## Table of band gaps: crystals that contain sulfur

I computed the band gaps for 11 crystals that contain sulfur with HSE06+D3(BJ)-ATM, using the unnamed code, and collect the results in the following table. I did not relax the structures again, as this had been done beforehand with PBE+D3(BJ). I did not calculate the mean atomic mass. It is fixed by the chemical formula alone. Some of these crystals exist only on paper, and calculations like mine do not show which of them can be made.

```
crystal           band gap (eV)  mean atomic mass (u)
Al2SeS (P-3m1)             1.93                 41.25
Sn4Se3S5 (Pm)              1.44                 72.67
W4MoS10 (Cm)               1.39                 76.79
W3MoSe6S2 (P3m1)           1.25                 98.78
WMoSe3S (P3m1)             1.21                 91.46
Ga4Te3S (P3m1)             0.91                 86.72
Mo2TeSe2S (P3m1)           0.86                 84.92
BiSbS3 (R3m)               0.83                 85.38
BiSbSe2S (R3m)             0.69                104.15
BiSbSeS2 (R3m)             0.62                 94.77
Pt2TeSe2S (P3m1)           0.00                117.96
```

I find the largest band gap for Al2SeS (1.93 eV) and the smallest for Pt2TeSe2S (0.00 eV). The mean atomic mass and the band gap tend to move in opposite directions: where the mean atomic mass is higher, the band gap is mostly smaller.

Not every pair follows this. For W3MoSe6S2 the mean atomic mass is 98.78 u and for BiSbS3 it is 85.38 u, so W3MoSe6S2 has the higher mean atomic mass, yet the band gap of W3MoSe6S2, 1.25 eV, is larger than that of BiSbS3, 0.83 eV. The mean band gap is 0.59 eV among the 3 crystals that contain tellurium and 1.17 eV among the others.